# Mean nearest-neighbour distance, elastic constant C33 and elastic constant C44 for a set of crystals of three elements

The values of mean nearest-neighbour distance, elastic constant C33 and elastic constant C44 below were calculated, not measured. They cover 15 crystals of three elements and were obtained with PET-MAD-S 1.6+D3(BJ) in UPET 0.3.1.

| crystal | structure | mean nearest-neighbour distance (Å) | C33 (GPa) | C44 (GPa) |
|---|---|---|---|---|
| KNaSe | P4/nmm | 3.06 | 41 | 9.2 |
| KAgTe | P4/nmm | 3.10 | 44 | 9.6 |
| Ga4Se3S | P3m1 | 2.42 | 46 | 10.4 |
| ZrPI | P3m1 | 2.70 | 42 | 10.9 |
| CaIn2Se4 | I-4 | 2.64 | 17 | 11.4 |
| NaAgSe | P4/nmm | 2.80 | 63 | 11.7 |
| SrSiAs2 | I-42d | 2.53 | 50 | 22.9 |
| Al3Ga4As7 | R3m | 2.44 | 139 | 35.6 |
| AlGa4As5 | R3m | 2.44 | 138 | 35.9 |
| Al3As2P | P3m1 | 2.40 | 149 | 37.1 |
| GaInAs2 | P-4m2 | 2.51 | 90 | 42.8 |
| GaInP2 | P-4m2 | 2.41 | 111 | 52.8 |
| PbTiO3 | P4mm | 1.99 | 54 | 56.5 |
| YAlN2 | R-3m | 2.19 | 434 | 121.8 |
| Si4PbC5 | I-4m2 | 1.93 | 321 | 163.1 |

Sorting by the elastic constant C44 roughly sorts the crystals by the mean nearest-neighbour distance in reverse. SrSiAs2 and Ga4Se3S go against the tendency. The elastic constant C44 is higher for SrSiAs2, at 22.9 GPa against 10.4 GPa. Its mean nearest-neighbour distance is still larger, at 2.53 Å against 2.42 Å. For the mean nearest-neighbour distance, Si4PbC5 marks the low end of the table and KAgTe the high end.